Calculated change in volume per atom and distance to the site's neighbours for rhodium-doped crystals

For 11 rhodium-doped crystals, the change in volume per atom and distance to the site's neighbours were calculated with PET-OMat-S in UPET, and the results are collected below.

```json
[
  {"crystal": "NiSi2", "crystal structure": "fluorite", "defect": "Rh-doped, cell of 48 atoms", "change in volume (%)": -0.21, "mean distance to neighbours (Å)": 2.54},
  {"crystal": "InN", "crystal structure": "wurtzite", "defect": "Rh-doped, cell of 36 atoms", "change in volume (%)": -0.68, "mean distance to neighbours (Å)": 2.03},
  {"crystal": "TiNiSi", "crystal structure": "half-Heusler", "defect": "Rh-doped, cell of 24 atoms", "change in volume (%)": 1.98, "mean distance to neighbours (Å)": 2.47},
  {"crystal": "Al6Co2Ni3Ir", "crystal structure": "I4/mmm", "defect": "Rh-doped, cell of 24 atoms", "change in volume (%)": 1.11, "mean distance to neighbours (Å)": 2.54},
  {"crystal": "WSi2", "crystal structure": "I4/mmm", "defect": "Rh-doped, cell of 48 atoms", "change in volume (%)": 0.62, "mean distance to neighbours (Å)": 2.65},
  {"crystal": "Au", "crystal structure": "fcc", "defect": "Rh-doped, cell of 27 atoms", "change in volume (%)": -1.00, "mean distance to neighbours (Å)": 2.90},
  {"crystal": "HfN", "crystal structure": "rock salt", "defect": "Rh-doped, cell of 32 atoms", "change in volume (%)": 0.09, "mean distance to neighbours (Å)": 2.34},
  {"crystal": "TiO2", "crystal structure": "I4_1/amd", "defect": "Rh-doped, cell of 30 atoms", "change in volume (%)": 0.54, "mean distance to neighbours (Å)": 2.00},
  {"crystal": "IrO2", "crystal structure": "P4_2/mnm", "defect": "Rh-doped, cell of 24 atoms", "change in volume (%)": -0.34, "mean distance to neighbours (Å)": 2.01},
  {"crystal": "CaF2", "crystal structure": "fluorite", "defect": "Rh-doped, cell of 24 atoms", "change in volume (%)": -0.50, "mean distance to neighbours (Å)": 2.38},
  {"crystal": "LiLa2FeO6", "crystal structure": "R-3", "defect": "Rh-doped, cell of 40 atoms", "change in volume (%)": 1.29, "mean distance to neighbours (Å)": 1.95}
]
```

At 1.98 %, the change in volume per atom of Rh-doped TiNiSi is the largest in the table. At the other end stands Rh-doped Au, whose change in volume per atom of −1.00 % is the smallest. The distance to the site's neighbours does not follow the change in volume per atom in any clear way here.